Below are band gaps of 9 crystals that contain oxygen. The values come from rSCAN calculations run in VASP. Structures were relaxed beforehand with LDA. Unlike the other columns, mean atomic mass is fixed by the formula.

```json
[
  {"crystal": "TiSi3O8 (C2)", "mean atomic mass (u)": 21.68, "band gap (eV)": 5.11},
  {"crystal": "Ba2ZrHfO6 (P4/mmm)", "mean atomic mass (u)": 64.04, "band gap (eV)": 3.96},
  {"crystal": "SrAu2SnO4 (P-3m1)", "mean atomic mass (u)": 83.03, "band gap (eV)": 0.00},
  {"crystal": "MgZnO2 (Cmmm)", "mean atomic mass (u)": 30.42, "band gap (eV)": 2.62},
  {"crystal": "HfTiO4 (I-4m2)", "mean atomic mass (u)": 48.39, "band gap (eV)": 2.67},
  {"crystal": "Au2SnPbO4 (P-3m1)", "mean atomic mass (u)": 97.98, "band gap (eV)": 0.00},
  {"crystal": "SrNbSO2 (P4/mmm)", "mean atomic mass (u)": 48.92, "band gap (eV)": 0.00},
  {"crystal": "ZrO2 (I4_1/amd)", "mean atomic mass (u)": 41.07, "band gap (eV)": 4.53},
  {"crystal": "Sr2NiWO6 (I4/m)", "mean atomic mass (u)": 51.38, "band gap (eV)": 1.96}
]
```

HfTiO4 (48.39 u) and SrNbSO2 (48.92 u) are close in mean atomic mass, yet their band gap is 2.67 eV and 0.00 eV. In most pairs of crystals, the one with the higher mean atomic mass has the smaller band gap. Ba2ZrHfO6 and MgZnO2 go against this tendency. Ba2ZrHfO6 has the higher mean atomic mass (64.04 u against 30.42 u), yet its band gap is larger: 3.96 eV against 2.62 eV. The 3 crystals that contain strontium have a mean band gap of 0.65 eV. The others average 3.15 eV.